### Density and shear modulus of crystals of space group I-4m2

Calculated values of the density and shear modulus for 9 crystals of space group I-4m2 are summarized below. The calculations used PET-OMat-S as implemented in UPET.

```
crystal    density (g/cm³)  shear modulus (GPa)
GePb3C2                8.4                   26
BaCoNiAs2              6.6                   27
Al2InAs2P              4.0                   35
Ga2InAsP2              4.6                   37
Al3As2N                3.7                   55
ZrMnOsMo              11.5                   60
CoNiCuMo               9.6                   72
TaSi2C3                6.4                   76
CoNiB2                 7.3                  118
```

Sorting the crystals by density does not bring any clear order into their shear moduli. Of all entries, CoNiB2 shows the highest shear modulus and GePb3C2 the lowest, at 118 GPa and 26 GPa respectively. Averaged over the 4 crystals that contain arsenic, the shear modulus is 38 GPa. For the remaining crystals, the average is 70 GPa.